# Single layers compared by mean nearest-neighbour distance, in-plane Young's modulus and band gap

For 13 single layers, the mean nearest-neighbour distance, in-plane Young's modulus and band gap below were computed with r2SCAN using VASP 6.6.1.

```
crystal,mean nearest-neighbour distance (Å),in-plane Young's modulus (N/m),band gap (eV)
NbSeS,2.52,90.3,0.000
ScSnSbTe4,3.01,79.1,0.635
SnBi2Te4,3.11,77.6,0.970
GaInS2,2.44,70.8,2.353
Al6Te3Se2S,2.51,69.7,1.851
PtTe2,2.69,69.1,0.845
Al2GaIn3Se3S3,2.48,67.2,2.440
TaTe2,2.80,60.2,0.000
PdSe2,2.41,50.8,1.560
KF,2.60,35.2,5.934
RbF,2.76,30.5,5.536
CsF,2.90,24.1,5.124
PbI2,3.26,14.6,2.937
```

NbSeS has the highest in-plane Young's modulus in the table, 90.3 N/m, and PbI2 the lowest, 14.6 N/m. Crystals with a higher in-plane Young's modulus mostly have a smaller band gap. The trend fails for GaInS2 against TaTe2. With the higher in-plane Young's modulus (70.8 N/m against 60.2 N/m), GaInS2 has the larger band gap (2.353 eV against 0.000 eV). KF and PbI2 form one more exception, as KF has the higher in-plane Young's modulus of the two (35.2 N/m and 14.6 N/m) but a larger band gap (5.934 eV and 2.937 eV). Averaged over the 3 crystals that contain fluorine, the in-plane Young's modulus is 29.9 N/m, against 64.9 N/m for the remainder.